Here you find 7 crystals of four elements. For each of them, the elastic constant C11, maximum zone-centre phonon frequency without LO shift, elastic constant C12 and elastic constant C33 were calculated with PET-OMAD-S in UPET, and the table shows the results.

```
crystal,structure,C11 (GPa),"max. phonon at Γ, no LO shift (cm⁻¹)",C12 (GPa),C33 (GPa)
CsCdIBr2,P4/mmm,50.47,148,16.6,49.69
TaVMoP3,P-6,282.11,404,112.3,417.68
Al2GaAsN2,I-4m2,174.38,597,102.9,188.00
Li2SnPbTe4,I-4,24.42,335,19.2,29.63
Li2AlGaSe4,I-4,53.27,359,25.2,52.42
HgPbSeS,P3m1,48.08,240,33.8,55.18
Si3Ge2SnC2,P3m1,172.62,769,64.6,239.16
```

The highest maximum zone-centre phonon frequency without LO shift in the table belongs to Si3Ge2SnC2 and the lowest maximum zone-centre phonon frequency without LO shift to CsCdIBr2. As a tendency, a crystal with a higher maximum zone-centre phonon frequency without LO shift also has a higher elastic constant C12. One exception is Si3Ge2SnC2, whose maximum zone-centre phonon frequency without LO shift of 769 cm⁻¹ is higher than the 404 cm⁻¹ of TaVMoP3, whilst its elastic constant C12, 64.6 GPa, is lower than 112.3 GPa.